### Results for crystals that contain lead: band gaps

VASP was used with optB86b-vdW to calculate the band gaps of 12 crystals that contain lead. The table gives the results. The crystal structures were relaxed beforehand with rVV10. The mean atomic mass was worked out from the formula. The calculations did not produce it.

\begin{tabular}{lrrr}
\hline
crystal & structure & mean atomic mass (u) & band gap (eV) \\
\hline
SiPb2N2Cl2 & C2/m & 77.3 & 2.155 \\
ZnPbS2 & P-6m2 & 84.2 & 0.342 \\
Si4Ge2PbC3 & P3m1 & 50.1 & 0.000 \\
Ge2SnPbSe4 & Pm & 98.4 & 0.684 \\
Ge2SnPbSe2S2 & Pm & 86.7 & 0.863 \\
Ge2SnPbS4 & Pm & 74.9 & 1.088 \\
Pb4TeSeSO & Pm & 135.4 & 0.950 \\
PbI2 & R-3m & 153.7 & 2.119 \\
Ge2SnPbSe3S & Cm & 92.5 & 0.767 \\
Ge4Sn2Pb2SeS7 & Cm & 77.9 & 0.984 \\
SnPbTeSe2 & R3m & 122.3 & 0.000 \\
HgPbS2 & P-6m2 & 118.0 & 0.000 \\
\hline
\end{tabular}

With 2.155 eV and 2.119 eV, the band gap of SiPb2N2Cl2 and PbI2 is nearly the same. The mean atomic mass of SiPb2N2Cl2 is 77.3 u, that of PbI2 is 153.7 u. Sorting by the band gap does not sort the mean atomic mass in any clear way.